We report the calculated density, mean nearest-neighbour distance and minimum direct gap of 17 crystals of space group P3m1 that contain sulfur. All values come from PBE runs in VASP 6.6.1.

| crystal | density (g/cm³) | mean nearest-neighbour distance (Å) | minimum direct gap (eV) |
|---|---|---|---|
| SnPb2Se2S | 7.1 | 3.00 | 0.2 |
| BePb2SeS2 | 5.7 | 2.50 | 1.2 |
| ZnPb2S3 | 5.4 | 2.58 | 1.6 |
| Cd2PbSeS2 | 5.2 | 2.65 | 1.4 |
| ZnCd3Se2S2 | 4.9 | 2.54 | 0.7 |
| Zn8TeSe3S4 | 4.7 | 2.41 | 0.2 |
| Zn8Se3S5 | 4.5 | 2.38 | 1.3 |
| Mg2Zn4Se5S | 4.2 | 2.48 | 1.5 |
| Zn7CdS8 | 4.1 | 2.37 | 1.9 |
| MgCd3S4 | 4.0 | 2.53 | 1.4 |
| ZnS | 4.0 | 2.36 | 2.0 |
| Mg3Zn3SeS5 | 3.2 | 2.41 | 1.7 |
| CsLiS2 | 2.7 | 2.68 | 1.3 |
| RbLiS2 | 2.4 | 2.62 | 1.2 |
| NaLiAl2S4 | 2.0 | 2.28 | 0.3 |
| NaLiS2 | 2.0 | 2.46 | 1.1 |
| KLiS2 | 1.8 | 2.56 | 1.2 |

The minimum direct gap varies without a discernible dependence on the mean nearest-neighbour distance.

Not all of these crystals are known to be synthesisable, and calculations alone cannot settle the question. Some exist only on paper.